Values of density, mean nearest-neighbour distance and density of states near the Fermi level are given for 11 crystals of three elements. They were obtained from PBEsol calculations run in Quantum ESPRESSO.

```
crystal         structure  density (g/cm³)  mean nearest-neighbour distance (Å)  DOS within 0.2 eV of the Fermi level (states/eV per atom)
Ta3W2C5              R-3m           15.125                               2.1899                                                        0.3
Co5RuW2              Amm2           13.636                               2.4906                                                        0.9
HfWSi                Ima2           13.503                               2.5909                                                        0.5
TiWN2              P4/mmm           11.200                               2.1252                                                        0.5
V3WC4               Pm-3m            8.699                               2.0938                                                        0.5
Mn3GaN              Pm-3m            7.986                               2.0167                                                        0.7
Al3CuPt              P3m1            7.374                               2.4748                                                        0.2
TiNb2C3             P-3m1            7.011                               2.1936                                                        0.3
CaPdH3   cubic perovskite            4.997                               1.9905                                                        0.1
TiVSi2               Cmmm            4.814                               2.5023                                                        0.6
MgSc2C2             P-3m1            3.515                               2.3418                                                        0.1
```

The mean nearest-neighbour distance is largest for HfWSi and smallest for CaPdH3, at 2.5909 Å and 1.9905 Å respectively. The density of states near the Fermi level does not follow the mean nearest-neighbour distance in any consistent way here. Co5RuW2 (mean nearest-neighbour distance 2.4906 Å) and Al3CuPt (mean nearest-neighbour distance 2.4748 Å) are nearly equal in mean nearest-neighbour distance but not in density of states near the Fermi level, which is 0.9 states/eV per atom for Co5RuW2 and 0.2 states/eV per atom for Al3CuPt.